We calculated cohesive energies for 7 crystals that contain beryllium with r2SCAN, using VASP, and put the results in the table below. Before any of this, the crystal structures were relaxed using AFQMC. Just to be clear, the mean atomic mass comes from the formula, not from the calculations.

```
crystal,structure,mean atomic mass (u),cohesive energy (eV/atom)
BeS,zinc blende,21,4.6
BeO,zinc blende,13,6.3
Be2C,antifluorite,10,5.4
BeTe,zinc blende,68,3.5
BeSe,zinc blende,44,4.1
BeO,rock salt,13,5.8
MgBeC,half-Heusler,15,4.2
```

Crystals with a higher cohesive energy mostly have a lower mean atomic mass. It doesn't hold for BeO (zinc blende) compared with Be2C. Its cohesive energy is higher (6.3 eV/atom against 5.4 eV/atom), yet its mean atomic mass, at 13 u, is higher than that of Be2C, at 10 u. In the series BeO (zinc blende) 6.3 eV/atom, BeS 4.6 eV/atom, BeSe 4.1 eV/atom, BeTe 3.5 eV/atom, one element moves down its group, and cohesive energy decreases every time.